Formation energy, shear modulus, Poisson's ratio and elastic constant C12 across crystals that contain tin

The table collects MACE-MPA-0 results from MACE 0.3.16 for the formation energy, shear modulus, Poisson's ratio and elastic constant C12 of 14 crystals that contain tin.

| crystal | structure | formation energy (eV/atom) | shear modulus (GPa) | Poisson's ratio | C12 (GPa) |
|---|---|---|---|---|---|
| ZnSnCl6 | R-3 | −1.020 | 12.72 | 0.23 | 4.65 |
| La4Sn3 | I-43d | −0.790 | 23.58 | 0.24 | 15.04 |
| Ge3Sn3N8 | R-3m | 0.133 | 101.95 | 0.26 | 106.78 |
| Mn2GaCo4Sn | R-3m | −0.181 | 79.85 | 0.29 | 107.07 |
| ZnSnAsP | R3m | −0.171 | 22.32 | 0.30 | 47.90 |
| CaLi4ZnSn2 | R-3m | −0.371 | 10.17 | 0.33 | 10.51 |
| InNiSn | I4/mmm | −0.096 | 22.78 | 0.35 | 46.96 |
| Ni3Ag3Sn2 | P-6m2 | 0.058 | 31.11 | 0.36 | 77.32 |
| CuPdSnBi | P3m1 | −0.190 | 21.25 | 0.37 | 72.15 |
| TaSn2BiO6 | R-3 | −1.880 | 19.80 | 0.38 | 91.32 |
| Co4GeSn | P-6m2 | 0.053 | 40.17 | 0.40 | 196.28 |
| PtSn3Te8 | P-3m1 | −0.216 | 7.79 | 0.41 | 33.05 |
| NiSnSb | half-Heusler | −0.103 | 15.30 | 0.41 | 52.09 |
| SnSiO4 | P-3m1 | −2.008 | 14.28 | 0.42 | 62.88 |

With 0.133 eV/atom, Ge3Sn3N8 tops the table in formation energy, and SnSiO4 comes last with −2.008 eV/atom. A higher shear modulus largely goes together with a higher formation energy, though not for every pair of crystals. The tendency does not hold for La4Sn3 and NiSnSb. With a shear modulus of 23.58 GPa, La4Sn3 exceeds NiSnSb (15.30 GPa) in this respect, but its formation energy of −0.790 eV/atom is lower than that of NiSnSb, which is −0.103 eV/atom. TaSn2BiO6 also departs from the trend. It has the higher shear modulus (19.80 GPa against 7.79 GPa for PtSn3Te8), yet its formation energy is lower (−1.880 eV/atom against −0.216 eV/atom).